Every value in the table below is a calculated one: PySCF 2.15.1 was used with PBEsol to obtain the ionisation energy, minimum direct gap and electron affinity of 7 films with (010) faces. Before these calculations, the structures had been relaxed with another method, PBE.

| crystal | crystal structure | film | ionisation energy (eV) | minimum direct gap (eV) | electron affinity (eV) |
|---|---|---|---|---|---|
| Cs3RbAg2Au6Se6(010) | – | 11 Å, Ag at the surface | 4.559 | 0.93 | 3.6 |
| Pb5Se4S(010) | Immm | 12.4 Å | 4.554 | 1.00 | 3.6 |
| Cd3Te2Se(010) | Imm2 | 13.8 Å | 5.283 | 1.02 | 4.3 |
| SnS(010) | Pnma | 8.1 Å | 5.155 | 1.09 | 4.2 |
| Al5SbAs3P(010) | Imm2 | 4.1 Å | 4.980 | 1.35 | 3.7 |
| CsRbAu2Se2(010) | – | 11 Å, Rb at the surface | 4.024 | 1.41 | 2.6 |
| BiSeI(010) | Pnma | 4.2 Å | 5.946 | 1.97 | 4.0 |

- Cd3Te2Se(010) stands out with the largest electron affinity in the table (4.3 eV), while the smallest electron affinity belongs to CsRbAu2Se2(010) (2.6 eV).
- If you sort the table by ionisation energy, you will find that a higher ionisation energy generally means a larger electron affinity.
- Look at BiSeI(010) and Cd3Te2Se(010) to see that the rule is not strict: BiSeI(010) has a higher ionisation energy (5.946 eV against 5.283 eV), but a smaller electron affinity (4.0 eV against 4.3 eV).